Calculated maximum shift of a host atom and defect formation energy for zinc vacancies

Quantum ESPRESSO 7.5 was used to calculate maximum shift of a host atom and defect formation energy at the PBEsol level for 16 zinc vacancies, and the table reports the values obtained.

| crystal | crystal structure | defect | max. shift of a host atom (Å) | defect formation energy (eV) |
|---|---|---|---|---|
| Zn11Co2 | I-43m | Zn vacancy (site 2 of 3), cell of 25 atoms | 0.23 | 0.9 |
| Ti3Zn3N | Fd-3m | Zn vacancy (6-fold site), cell of 27 atoms | 0.14 | 1.7 |
| ZnSe | wurtzite | Zn vacancy, cell of 35 atoms | 0.19 | 1.8 |
| HfZn2 | cubic Laves | Zn vacancy, cell of 23 atoms | 0.08 | 1.8 |
| ZnHgSe2 | P3m1 | Zn vacancy (site 3 of 3), cell of 35 atoms | 0.16 | 2.8 |
| ZnPbO2 | P4/nmm | Zn vacancy, cell of 31 atoms | 0.22 | 2.9 |
| Zn2SeS | P3m1 | Zn vacancy (next to 3 S and 1 Se), cell of 35 atoms | 0.21 | 3.5 |
| ZnO | rock salt | Zn vacancy, cell of 31 atoms | 0.15 | 3.8 |
| Mg3ZnO4 | Pm-3m | Zn vacancy, cell of 31 atoms | 0.14 | 3.9 |
| ZnSiO3 | R32 | Zn vacancy, cell of 39 atoms | 0.35 | 4.5 |
| MgZnO2 | R-3m | Zn vacancy, −3% biaxial strain in the (0001) plane, cell of 27 atoms | 0.11 | 4.8 |
| ZnBe3O4 | I-42m | Zn vacancy, +0.5% biaxial strain in the (001) plane, cell of 31 atoms | 0.12 | 5.1 |
| MgZn5O6 | R3 | Zn vacancy (site 3 of 3), cell of 23 atoms | 0.50 | 5.7 |
| MgZn4O5 | Cm | Zn vacancy (site 3 of 4), cell of 29 atoms | 0.22 | 5.7 |
| MgZn3O4 | Pm | Zn vacancy (site 2 of 3), cell of 31 atoms | 0.22 | 5.9 |
| ZnAl2O4 | spinel | Zn vacancy, cell of 27 atoms | 0.09 | 6.5 |

Defect formation energy and maximum shift of a host atom do not follow each other in any evident way here. Of all entries, the Zn vacancy in MgZn5O6 has the largest maximum shift of a host atom, 0.50 Å, and the Zn vacancy in HfZn2 the smallest, 0.08 Å. Conditions: neutral defects. Reference for exchanged atoms: the pure elements.